This table gives calculated values of the formation energy, bulk modulus and shear modulus for 10 crystals of space group P-4m2. All values come from vdW-DF-cx calculations run in SIESTA.

| crystal | formation energy (eV/atom) | bulk modulus (GPa) | shear modulus (GPa) |
|---|---|---|---|
| HfSiC2 | -0.0088 | 174.6 | 41 |
| SiSnC2 | 0.3760 | 161.3 | 118 |
| HfSnC2 | 0.3198 | 135.7 | 47 |
| Al3CuP2Se2 | -0.5848 | 75.8 | 33 |
| Al3CuP2Te2 | -0.3859 | 68.0 | 31 |
| Al2SbAs | -0.2957 | 59.2 | 32 |
| In2SbP | -0.0782 | 50.2 | 23 |
| AlTlSb2 | 0.0492 | 42.0 | 20 |
| GaTlSb2 | 0.0634 | 38.8 | 17 |
| GeSnPb2 | 0.2630 | 37.0 | 15 |

The shear modulus does not follow the formation energy in any clear way here. On average, the formation energy is 0.3196 eV/atom for the 3 crystals that contain tin. For the remaining crystals it is -0.1773 eV/atom.